Calculated density and mean nearest-neighbour distance for crystals of space group C222

Below are the density and mean nearest-neighbour distance for 13 crystals of space group C222, calculated with PET-OMat-S+D3(BJ) as implemented in UPET. The mean atomic mass is included for reference and follows from the formula, not from any calculation.

| crystal | density (g/cm³) | mean atomic mass (u) | mean nearest-neighbour distance (Å) |
|---|---|---|---|
| Ge2CO6 | 3.5 | 28.14 | 1.549 |
| Si2GeO6 | 2.8 | 24.98 | 1.633 |
| TiSi2O6 | 2.3 | 22.23 | 1.645 |
| Si2SnO6 | 3.1 | 30.10 | 1.657 |
| HfSi2O6 | 3.6 | 36.74 | 1.659 |
| Al2GaN3 | 4.3 | 27.62 | 1.902 |
| ZrTi3O8 | 4.1 | 30.23 | 1.949 |
| Ga2InN3 | 6.4 | 49.38 | 1.999 |
| ZrHf2TiO8 | 6.4 | 52.01 | 2.011 |
| ZrHf3O8 | 7.4 | 62.89 | 2.059 |
| Sn2Se6C | 4.0 | 80.36 | 2.255 |
| AlGa2In2P5 | 4.1 | 55.09 | 2.405 |
| Al5InSb6 | 4.5 | 81.69 | 2.678 |

Al5InSb6 has the largest mean nearest-neighbour distance in the table at 2.678 Å, while Ge2CO6 has the smallest at 1.549 Å. There is a general tendency for the mean nearest-neighbour distance to be larger where the mean atomic mass is higher, with some exceptions. The trend breaks for Ge2CO6 relative to TiSi2O6, where a higher mean atomic mass (28.14 u rather than 22.23 u) comes with a mean nearest-neighbour distance that is smaller, namely 1.549 Å rather than 1.645 Å.